# Crystals that contain cadmium: calculated density, elastic constant C13 and elastic constant C44

The following table reports calculated density, elastic constant C13 and elastic constant C44 for 16 crystals that contain cadmium, obtained with PBEsol in GPAW.

```
crystal             density (g/cm³)  C13 (GPa)  C44 (GPa)
ZrCdN2 (R-3m)                  7.65     107.24         25
CdO (P4_2/mnm)                 6.36      99.62         14
BaCdF4 (R-3m)                  5.60      66.41         31
CdHgS2 (P-4m2)                 6.24      55.17         25
MgCdS2 (I-42d)                 3.55      53.57         27
InCd2AuSe4 (I-42m)             6.42      50.72         18
Cd4TeSe2S (P-42m)              5.59      45.84         22
MgCdHgS3 (P3m1)                4.95      42.46         15
ZnCd2Se3 (P3m1)                5.60      39.19         16
Cd6TeSe3S2 (P3m1)              5.50      38.02         13
MgZnCdSe3 (P3m1)               4.78      36.77         15
Li2CdSiS4 (I-42m)              2.89      34.70         20
MgCd2Te2Se (P3m1)              5.14      28.51         12
Mg2CdTe2Se (P3m1)              4.42      28.17         12
CsCdP (P4/nmm)                 5.34      12.63         13
Cd2PI (R3m)                    5.17       9.70          3
```

The highest elastic constant C44 in the table belongs to BaCdF4 (31 GPa) and the lowest elastic constant C44 to Cd2PI (3 GPa). In general, the elastic constant C13 increases with the elastic constant C44, so that a higher elastic constant C44 mostly goes along with a higher elastic constant C13. Comparing Cd4TeSe2S and CdO shows a deviation from this behaviour, since Cd4TeSe2S combines a higher elastic constant C44 (22 GPa against 14 GPa) with an elastic constant C13 that is lower (45.84 GPa against 99.62 GPa). Li2CdSiS4 and MgCdHgS3 provide another counterexample, since Li2CdSiS4 combines the higher elastic constant C44 of the two (20 GPa vs. 15 GPa) with an elastic constant C13 that is lower than that of MgCdHgS3 (34.70 GPa vs. 42.46 GPa).